Computed band gap, effective hole mass and effective electron mass for crystals that contain phosphorus

The table collects the calculated band gap, effective hole mass and effective electron mass of 10 crystals that contain phosphorus, obtained with HLE17 as implemented in VASP 6.6.1. The crystal structures had previously been relaxed with r2SCAN.

| crystal | band gap (eV) | hole mass (mₑ) | electron mass (mₑ) |
|---|---|---|---|
| Al4AsP3 (Amm2) | 2.5 | 0.422 | 0.4 |
| Al3B2As3P2 (R3m) | 0.9 | 0.312 | 0.3 |
| Al2PN (Pmc2_1) | 1.3 | 0.553 | 0.3 |
| Al4P3N (Amm2) | 0.5 | 0.407 | 0.2 |
| Al3Ga2As3P2 (R3m) | 1.7 | 0.266 | 0.2 |
| Al2GaAs2P (I-4m2) | 2.0 | 0.292 | 0.1 |
| Al3Ga2As4P (Imm2) | 1.7 | 0.242 | 0.1 |
| Al3In2As3P2 (R3m) | 1.2 | 0.285 | 0.1 |
| AlInAsP (P3m1) | 1.1 | 0.231 | 0.1 |
| AlIn2As2P (Cm) | 0.9 | 0.172 | 0.1 |

The largest band gap in the table is found for Al4AsP3 (2.5 eV), and the smallest band gap for Al4P3N (0.5 eV). When the crystals are compared by band gap, no consistent pattern in the effective hole mass emerges.